Crystals that contain oxygen: effective hole mass, effective electron mass and band gap

Listed are 9 crystals that contain oxygen together with their effective hole mass, effective electron mass and band gap. The values were calculated in the unnamed code with HSE06. The calculations start from structures that had already been relaxed at the r2SCAN level. The column giving the mean atomic mass follows from the formula and therefore carries no computational uncertainty.

| crystal | mean atomic mass (u) | hole mass (mₑ) | electron mass (mₑ) | band gap (eV) |
|---|---|---|---|---|
| CuCNO (Cm) | 26 | 3.0 | 1.31 | 3.940 |
| SrMgO2 (Cmcm) | 36 | 1.2 | 0.36 | 5.186 |
| La2MgSiO6 (R-3) | 43 | 1.7 | 0.65 | 5.416 |
| CaBiAsO6 (P312) | 47 | 4.5 | 0.46 | 3.264 |
| La2MgHfO6 (R-3) | 58 | 1.0 | 1.52 | 6.275 |
| Ba3Ga2O6 (I4/mmm) | 59 | 1.2 | 0.39 | 2.414 |
| LuCuO2 (R-3m) | 68 | 3.0 | 0.66 | 3.910 |
| Ba2Sr2P2O (I4/mmm) | 75 | 0.4 | 0.28 | 1.280 |
| Sr2Ca2BiSbO (I4mm) | 86 | 0.3 | 0.21 | 1.415 |

The largest effective electron mass in the table belongs to La2MgHfO6 (1.52 mₑ), the smallest to Sr2Ca2BiSbO (0.21 mₑ). In general, a larger band gap goes together with a larger effective electron mass in this set, although the relation is not strict. One departure from this pattern concerns SrMgO2 and CaBiAsO6. The band gap of SrMgO2 is larger (5.186 eV against 3.264 eV), while its effective electron mass is smaller (0.36 mₑ against 0.46 mₑ). CuCNO and LuCuO2 have nearly the same band gap, 3.940 eV and 3.910 eV, yet differ clearly in effective electron mass, with 1.31 mₑ against 0.66 mₑ. The 3 crystals that contain strontium have a mean effective electron mass of 0.28 mₑ, against 0.83 mₑ for the remaining entries.